## Calculated minimum optical phonon frequency and volume per atom for crystals that contain antimony

Listed here are 13 crystals that contain antimony together with their minimum optical phonon frequency and volume per atom, which were obtained from PET-OMAD-S calculations in UPET.

| crystal | structure | min. optical phonon at Γ (cm⁻¹) | volume per atom (Å³) |
|---|---|---|---|
| B4Sb3P | P-43m | 121 | 16.00 |
| Ti3Sb | Pm-3n | 93 | 17.09 |
| AuSbTeSe | R3m | 84 | 24.22 |
| GaBSbP | R3m | 82 | 18.88 |
| Al4SbP2N | Pmm2 | 71 | 18.75 |
| PtSb2 | Pa-3 | 70 | 22.49 |
| Al4SbAs2N | Pmm2 | 54 | 20.07 |
| LaAgSb2 | P4/nmm | 48 | 25.47 |
| AlBSb2 | P3m1 | 41 | 23.09 |
| In2B2Sb3P | P3m1 | 31 | 23.07 |
| GaIn3Sb4 | P3m1 | 28 | 33.07 |
| AlGaSbAs | C2/m | -83 | 20.24 |
| InGeSbSe4 | I-4m2 | -98 | 24.68 |

With 121 cm⁻¹, B4Sb3P shows the highest minimum optical phonon frequency in the table, while the lowest minimum optical phonon frequency, -98 cm⁻¹, belongs to InGeSbSe4. Crystals with a higher minimum optical phonon frequency tend to have a smaller volume per atom. One deviation concerns AuSbTeSe and Al4SbAs2N, where the minimum optical phonon frequency is higher for AuSbTeSe (84 cm⁻¹, compared with 54 cm⁻¹ for Al4SbAs2N) but the volume per atom of AuSbTeSe (24.22 Å³) is larger than that of Al4SbAs2N (20.07 Å³). Likewise, LaAgSb2 shows the higher minimum optical phonon frequency when compared with AlGaSbAs (48 cm⁻¹ and -83 cm⁻¹, respectively), but its volume per atom is larger (25.47 Å³ against 20.24 Å³). Splitting the table into the 3 crystals that contain indium and the rest gives mean values of minimum optical phonon frequency of -13 cm⁻¹ and 58 cm⁻¹, respectively.

For the phonon frequencies tabulated here, negative values correspond to imaginary modes. Such modes indicate that this form of the structure is not stable.